The table below lists the lattice parameter a, minimum direct gap and density of 9 crystals of space group R3c that contain oxygen, as calculated with LDA in SIESTA 5.4.2.

| crystal | a (Å) | minimum direct gap (eV) | density (g/cm³) |
|---|---|---|---|
| ScAlO3 | 5.0309 | 4.8 | 4.225 |
| ScCrO3 | 5.0784 | 1.3 | 4.836 |
| AlBiO3 | 5.3165 | 2.7 | 8.906 |
| CrBiO3 | 5.4676 | 0.8 | 9.261 |
| CrSbO3 | 5.4172 | 1.2 | 6.617 |
| NaBiO3 | 5.6649 | 0.5 | 7.070 |
| NaNbO3 | 5.4387 | 2.6 | 4.703 |
| LiTaO3 | 5.0917 | 3.7 | 7.694 |
| LiBiO3 | 5.3039 | 0.7 | 7.662 |

The largest lattice parameter a in this set belongs to NaBiO3 (5.6649 Å), and the smallest lattice parameter a belongs to ScAlO3 (5.0309 Å). In general, a larger minimum direct gap goes along with a smaller lattice parameter a in these crystals, with some exceptions.

The comparison between NaNbO3 and LiBiO3 departs from this pattern, since NaNbO3 has the larger minimum direct gap, 2.6 eV against 0.7 eV, while its lattice parameter a is larger, 5.4387 Å against 5.3039 Å. For the 4 entries that contain bismuth, the lattice parameter a averages 5.4382 Å, compared with 5.2114 Å for all other entries.